We calculated the mean nearest-neighbour distances of 17 crystals that contain iodine with PET-OMat-S, using UPET, and collect the values below. Mean atomic masses are taken from the formulas and do not depend on the calculations.

```
crystal       structure  mean nearest-neighbour distance (Å)  mean atomic mass (u)
TlI                Cmcm                               3.3652                   166
ZnTl2I4            P2_1                               2.8940                   140
Cs2PtI6           Fm-3m                               3.0350                   136
BaI2              P-62m                               3.5895                   130
Cs3Sb2I9          P-3m1                               3.2664                   127
Cs2ZrI6           Fm-3m                               3.1866                   124
CsGeI3              R3m                               3.0790                   117
AgHgSI             Pmma                               2.5946                   117
SrI2           fluorite                               3.4959                   114
CsGeI2Br           Pmmm                               3.1570                   108
Cs2Sn2IBr4Cl     P4/mmm                               3.1550                    99
K2Cd2I3Cl3        P-4m2                               2.9422                    79
Mg2CdPI2Cl       P4/mmm                               2.8483                    69
MgVPI            P4/mmm                               2.7266                    58
Li2CuTeS3I           Cm                               2.4139                    54
Mg4Cd2P2ICl5     I4/mmm                               2.6057                    49
Li6ICl5            Cmmm                               2.5365                    29
```

BaI2 reaches the largest mean nearest-neighbour distance in the table (3.5895 Å), while Li2CuTeS3I has the smallest (2.4139 Å). Crystals with a larger mean nearest-neighbour distance mostly have a higher mean atomic mass as well. SrI2 and ZnTl2I4 go against this tendency. SrI2 has the larger mean nearest-neighbour distance (3.4959 Å against 2.8940 Å), yet its mean atomic mass, 114 u, is lower than that of ZnTl2I4, 140 u. Likewise, K2Cd2I3Cl3 has a larger mean nearest-neighbour distance than AgHgSI (2.9422 Å against 2.5946 Å), and still its mean atomic mass is lower: 79 u for K2Cd2I3Cl3, 117 u for AgHgSI. With mean nearest-neighbour distances of 2.5946 Å and 2.6057 Å, AgHgSI and Mg4Cd2P2ICl5 are close in mean nearest-neighbour distance. Their mean atomic masses differ clearly, at 117 u and 49 u.